Listed in the table are the longitudinal speed of sound and bulk modulus of 7 crystals that contain lead, computed with MACE-MPA-0 using the MACE code. The mean atomic mass, by contrast, is not a result of the calculations. It can be found from the formula.

```
crystal     structure  longitudinal speed of sound (km/s)  mean atomic mass (u)  bulk modulus (GPa)
SrTi2PbO6        Cmcm                                 6.7                 48.65               174.8
SrRu2PbO6        Amm2                                 5.0                 59.30               123.4
Li4ZnRh2Pb        R3m                                 3.8                 63.27                66.0
ZnPb2Se2S          Cm                                 1.8                111.63                11.7
YPbPTe         P4/mmm                                 3.7                113.67                54.2
Ge5Sn2Pb3       I-4m2                                 2.8                122.22                35.4
SnPb3Te4        Pm-3m                                 3.0                156.34                38.5
```

Of all the crystals in the table, SrTi2PbO6 has the highest bulk modulus, at 174.8 GPa, and ZnPb2Se2S the lowest bulk modulus, at 11.7 GPa. Every crystal holds the same position whether the table is sorted by bulk modulus or by longitudinal speed of sound.